### A comparison of elastic constant C13 and density across crystals of space group P-62m

The table below lists the elastic constant C13 and density of 17 crystals of space group P-62m, all calculated with SevenNet-l3i5 in SevenNet.

| crystal | C13 (GPa) | density (g/cm³) |
|---|---|---|
| K5LiSe3 | 2.1 | 2.291 |
| Mg4AsI5 | 13.8 | 3.731 |
| Mg4AsBr5 | 17.1 | 3.205 |
| Mg4AsCl5 | 18.4 | 2.265 |
| Sc6GaTe2 | 53.5 | 4.809 |
| YGaSi | 55.9 | 5.141 |
| Zr3Au4Pb2 | 82.2 | 12.853 |
| Ta4Ru2C3N3 | 82.7 | 12.594 |
| ZrZnP | 97.0 | 6.285 |
| Zr3Al3Ag2Pd | 99.8 | 6.717 |
| PdPtGe | 142.5 | 13.125 |
| ZrCoP | 146.4 | 7.023 |
| NiPdGe | 147.4 | 9.497 |
| FePtP | 172.4 | 11.159 |
| Ta3Co3SiGe2 | 181.1 | 11.801 |
| Ta5VN6 | 190.1 | 12.701 |
| Mo4P2C | 217.3 | 8.163 |

A higher density generally goes along with a higher elastic constant C13 in this set. Among the departures from this tendency is Zr3Au4Pb2. Its density of 12.853 g/cm³ exceeds the 8.163 g/cm³ of Mo4P2C, whereas its elastic constant C13 (82.2 GPa) is lower than the 217.3 GPa found for Mo4P2C. For the 3 entries that contain magnesium, the mean elastic constant C13 comes to 16.4 GPa. The other entries average 119.3 GPa.